The table lists the maximum shift of a host atom, outward shift of the neighbours and defect formation energy of 9 rhodium vacancies, calculated with PET-OMat-S in UPET.

```
crystal   crystal structure                                                                defect  max. shift of a host atom (Å)  mean outward shift of neighbours (Å)  defect formation energy (eV)
MgRh2O4              spinel                                          Rh vacancy, cell of 27 atoms                           0.26                                  0.19                         1.044
BaRh2           cubic Laves                                          Rh vacancy, cell of 23 atoms                           0.19                                  0.14                         0.480
RhB               NiAs type                                          Rh vacancy, cell of 31 atoms                           0.17                                  0.05                         1.867
CuRh2Se4             spinel                                          Rh vacancy, cell of 27 atoms                           0.16                                 −0.01                         2.345
NiRhAs               P4/nmm                                          Rh vacancy, cell of 23 atoms                           0.15                                 −0.01                         0.621
RhF3                   R-3c                                          Rh vacancy, cell of 31 atoms                           0.13                                  0.09                         3.312
Al5Rh4Ir               P4/m                                          Rh vacancy, cell of 29 atoms                           0.11                                 −0.11                         2.112
AlRh3              P6_3/mmc                                          Rh vacancy, cell of 23 atoms                           0.08                                 −0.03                         1.456
CoRh                WC type  Rh vacancy, +2% biaxial strain in the (0001) plane, cell of 35 atoms                           0.05                                 −0.03                         2.053
```

Of all entries, the Rh vacancy in MgRh2O4 has the largest maximum shift of a host atom, at 0.26 Å, and the Rh vacancy in CoRh the smallest, at 0.05 Å. Crystals with a larger maximum shift of a host atom mostly have a larger outward shift of the neighbours as well. The Rh vacancy in CuRh2Se4 and the Rh vacancy in RhF3 do not fit. The maximum shift of a host atom is larger for the Rh vacancy in CuRh2Se4 (0.16 Å against 0.13 Å), while the outward shift of the neighbours of the Rh vacancy in CuRh2Se4 is smaller (−0.01 Å against 0.09 Å).

The energies are for neutral defects, with the pure elements as the source and sink of atoms.